## Zinc-doped crystals compared by maximum gap near the Fermi level, distance to the site's neighbours and change in volume per atom

Here we look at 11 zinc-doped crystals. For each one, the table gives the maximum gap near the Fermi level, distance to the site's neighbours and change in volume per atom, calculated with PBE using the unnamed code.

| crystal | crystal structure | defect | max. gap near the Fermi level (eV) | mean distance to neighbours (Å) | change in volume (%) |
|---|---|---|---|---|---|
| AlGa2InO6 | Cm | Zn-doped, cell of 30 atoms | 2.07 | 1.933 | 0.7 |
| Al3BN4 | Cmc2_1 | Zn-doped, cell of 48 atoms | 3.48 | 1.989 | 0.5 |
| AlGaInN3 | Cm | Zn-doped, cell of 24 atoms | 1.05 | 2.030 | −2.4 |
| NbFeO4 | I-4m2 | Zn-doped, cell of 48 atoms | 0.34 | 2.116 | 0.1 |
| AlGaIn2O6 | P-6m2 | Zn-doped, cell of 30 atoms | 1.68 | 2.145 | −1.4 |
| Al2GaP3 | Cm | Zn-doped, cell of 24 atoms | 1.53 | 2.380 | −0.3 |
| AlGa3As2P2 | Cm | Zn-doped, cell of 32 atoms | 0.98 | 2.407 | −0.2 |
| B2Te5 | I4/m | Zn-doped, cell of 28 atoms | 0.86 | 2.626 | 0.6 |
| Na2AgBi3S6 | C2/m | Zn-doped, cell of 24 atoms | 1.09 | 2.654 | −3.4 |
| Al2InSb3 | Cm | Zn-doped, cell of 24 atoms | 0.47 | 2.677 | −0.5 |
| TlBiTe2 | R-3m | Zn-doped, cell of 28 atoms | 0.25 | 3.262 | −2.9 |

Crystals with a larger distance to the site's neighbours mostly have a smaller maximum gap near the Fermi level. Here is one case that does not fit: the distance to the site's neighbours is 2.654 Å for Zn-doped Na2AgBi3S6 and 2.116 Å for Zn-doped NbFeO4, while the maximum gap near the Fermi level is 1.09 eV for Zn-doped Na2AgBi3S6 and 0.34 eV for Zn-doped NbFeO4, so Zn-doped Na2AgBi3S6 has the larger maximum gap near the Fermi level of the two.